## Volume per atom, density and band gap of crystals with the zinc-blende structure: calculated values

Using Quantum ESPRESSO with AM05, I calculated the volume per atom, density and band gap of 14 crystals with the zinc-blende structure, and these are the values. Unlike the other columns, the mean atomic mass follows directly from the formula.

```json
[
  {"crystal": "MgO", "mean atomic mass (u)": 20, "volume per atom (Å³)": 12.08, "density (g/cm³)": 2.771, "band gap (eV)": 3.5},
  {"crystal": "SiC", "mean atomic mass (u)": 20, "volume per atom (Å³)": 10.37, "density (g/cm³)": 3.209, "band gap (eV)": 1.2},
  {"crystal": "SiGe", "mean atomic mass (u)": 50, "volume per atom (Å³)": 21.25, "density (g/cm³)": 3.936, "band gap (eV)": 0.5},
  {"crystal": "ZnS", "mean atomic mass (u)": 49, "volume per atom (Å³)": 19.28, "density (g/cm³)": 4.196, "band gap (eV)": 2.1},
  {"crystal": "GeSn", "mean atomic mass (u)": 96, "volume per atom (Å³)": 28.58, "density (g/cm³)": 5.558, "band gap (eV)": 0.0},
  {"crystal": "ZnTe", "mean atomic mass (u)": 96, "volume per atom (Å³)": 28.16, "density (g/cm³)": 5.690, "band gap (eV)": 1.3},
  {"crystal": "CdTe", "mean atomic mass (u)": 120, "volume per atom (Å³)": 34.85, "density (g/cm³)": 5.718, "band gap (eV)": 0.7},
  {"crystal": "NiO", "mean atomic mass (u)": 37, "volume per atom (Å³)": 10.71, "density (g/cm³)": 5.790, "band gap (eV)": 0.0},
  {"crystal": "CdO", "mean atomic mass (u)": 64, "volume per atom (Å³)": 16.44, "density (g/cm³)": 6.485, "band gap (eV)": 0.0},
  {"crystal": "InBi", "mean atomic mass (u)": 162, "volume per atom (Å³)": 38.40, "density (g/cm³)": 7.000, "band gap (eV)": 0.0},
  {"crystal": "GePb", "mean atomic mass (u)": 140, "volume per atom (Å³)": 31.71, "density (g/cm³)": 7.328, "band gap (eV)": 0.0},
  {"crystal": "HgS", "mean atomic mass (u)": 116, "volume per atom (Å³)": 25.74, "density (g/cm³)": 7.505, "band gap (eV)": 0.0},
  {"crystal": "HgTe", "mean atomic mass (u)": 164, "volume per atom (Å³)": 35.28, "density (g/cm³)": 7.724, "band gap (eV)": 0.0},
  {"crystal": "HgSe", "mean atomic mass (u)": 140, "volume per atom (Å³)": 29.09, "density (g/cm³)": 7.978, "band gap (eV)": 0.0}
]
```

- InBi has the largest volume per atom in the table (38.40 Å³), and SiC has the smallest volume per atom (10.37 Å³).
- As a tendency, I see a higher mean atomic mass in the crystals whose volume per atom is larger.
- GeSn and HgS go against this. GeSn has the larger volume per atom of the two (28.58 Å³ against 25.74 Å³), but its mean atomic mass of 96 u is lower than the 116 u of HgS.